This table contains 16 films with (10-10) faces together with their surface energy and mean nearest-neighbour distance, each calculated with PET-OMAD-S+D3(BJ) as implemented in UPET 0.3.1.

<table>
<tr><th>crystal</th><th>crystal structure</th><th>film</th><th>surface energy (J/m²)</th><th>mean nearest-neighbour distance (Å)</th></tr>
<tr><td>AlN(10-10)</td><td>wurtzite</td><td>8.1 Å</td><td>2.72</td><td>1.82</td></tr>
<tr><td>GaAlN2(10-10)</td><td>R-3m</td><td>4.3 Å</td><td>3.52</td><td>1.84</td></tr>
<tr><td>GaN(10-10)</td><td>wurtzite</td><td>5.5 Å</td><td>2.01</td><td>1.84</td></tr>
<tr><td>InCuO2(10-10)</td><td>R-3m</td><td>4.8 Å</td><td>1.77</td><td>1.87</td></tr>
<tr><td>AlGa5N6(10-10)</td><td>P31m</td><td>14.3 Å</td><td>2.28</td><td>1.89</td></tr>
<tr><td>AlInO3(10-10)</td><td>P6_3/mmc</td><td>11.3 Å</td><td>1.48</td><td>1.91</td></tr>
<tr><td>ZnO(10-10)</td><td>wurtzite</td><td>11.2 Å</td><td>1.32</td><td>1.91</td></tr>
<tr><td>ScGaN2(10-10)</td><td>R-3m</td><td>4.5 Å</td><td>2.95</td><td>1.92</td></tr>
<tr><td>Mg2ZnO3(10-10)</td><td>P-3m1</td><td>10.4 Å</td><td>3.21</td><td>1.99</td></tr>
<tr><td>SrNiO3(10-10)</td><td>P6_3mc</td><td>13.9 Å</td><td>1.00</td><td>2.00</td></tr>
<tr><td>ZnS(10-10)</td><td>wurtzite</td><td>9.8 Å</td><td>0.74</td><td>2.25</td></tr>
<tr><td>AlP(10-10)</td><td>wurtzite</td><td>13.3 Å</td><td>1.17</td><td>2.32</td></tr>
<tr><td>Al6SbAs3P2(10-10)</td><td>P31m</td><td>6.0 Å</td><td>1.08</td><td>2.38</td></tr>
<tr><td>GaAs(10-10)</td><td>wurtzite</td><td>13.9 Å</td><td>0.86</td><td>2.41</td></tr>
<tr><td>CdS(10-10)</td><td>wurtzite</td><td>7.2 Å</td><td>0.59</td><td>2.44</td></tr>
<tr><td>InAs(10-10)</td><td>wurtzite</td><td>11.2 Å</td><td>0.71</td><td>2.59</td></tr>
</table>

A larger mean nearest-neighbour distance is mostly accompanied by a lower surface energy in this table. One deviation concerns Mg2ZnO3(10-10) and InCuO2(10-10): with 1.99 Å against 1.87 Å, Mg2ZnO3(10-10) has the larger mean nearest-neighbour distance, yet its surface energy, 3.21 J/m², is higher than the 1.77 J/m² of InCuO2(10-10). A similar mean nearest-neighbour distance does not imply a similar surface energy, as seen for AlInO3(10-10) (1.91 Å, 1.48 J/m²) and ScGaN2(10-10) (1.92 Å, 2.95 J/m²).